A table of formation energy, density and volume per atom for crystals of space group Pm-3m that contain nitrogen

We calculated the formation energy, density and volume per atom of 17 crystals of space group Pm-3m that contain nitrogen with MACE-MPA-0, using MACE 0.3.16. The results are shown in the table below. Unlike the other columns, the mean atomic mass needs no calculation of this kind. We can work it out from the formula alone.

| crystal | formation energy (eV/atom) | mean atomic mass (u) | density (g/cm³) | volume per atom (Å³) |
|---|---|---|---|---|
| La3InN | −0.90 | 109 | 6.76 | 26.78 |
| Er3AlN | −0.97 | 109 | 8.54 | 21.10 |
| Hf3InN4 | −1.19 | 88 | 12.27 | 11.95 |
| Y3InN | −1.04 | 79 | 5.80 | 22.63 |
| Sr3PN | −0.80 | 62 | 3.90 | 26.19 |
| CdNi3N | −0.04 | 60 | 8.65 | 11.61 |
| LaY3N4 | −1.59 | 58 | 6.03 | 15.90 |
| Zr4C3N | −1.13 | 52 | 6.69 | 12.88 |
| Y3GaN4 | −1.17 | 49 | 5.86 | 13.90 |
| Mn3ZnN | −0.29 | 49 | 7.29 | 11.12 |
| HfCr3N4 | −0.75 | 49 | 8.33 | 9.73 |
| Fe3NiN | −0.09 | 48 | 7.58 | 10.53 |
| Cr3AlN | −0.28 | 39 | 5.80 | 11.28 |
| Ti3AlN | −1.03 | 37 | 4.36 | 14.06 |
| ZrTi3N4 | −1.69 | 36 | 5.81 | 10.40 |
| Sc4C3N | −0.59 | 29 | 3.79 | 12.59 |
| GaAl3N4 | −0.92 | 26 | 4.91 | 8.73 |

In this table, a larger volume per atom mostly comes with a higher mean atomic mass. We should read this as a tendency, since not every pair of crystals follows it. One exception is given by Sc4C3N and HfCr3N4, with values of volume per atom of 12.59 Å³ and 9.73 Å³ and values of mean atomic mass of 29 u and 49 u. Here the crystal with the larger volume per atom, Sc4C3N, has the lower mean atomic mass. On average, the volume per atom is 20.45 Å³ for the 3 crystals that contain indium and 13.57 Å³ for all the others. Among these crystals, the volume per atom is largest for La3InN, where it reaches 26.78 Å³. It is smallest for GaAl3N4, at 8.73 Å³.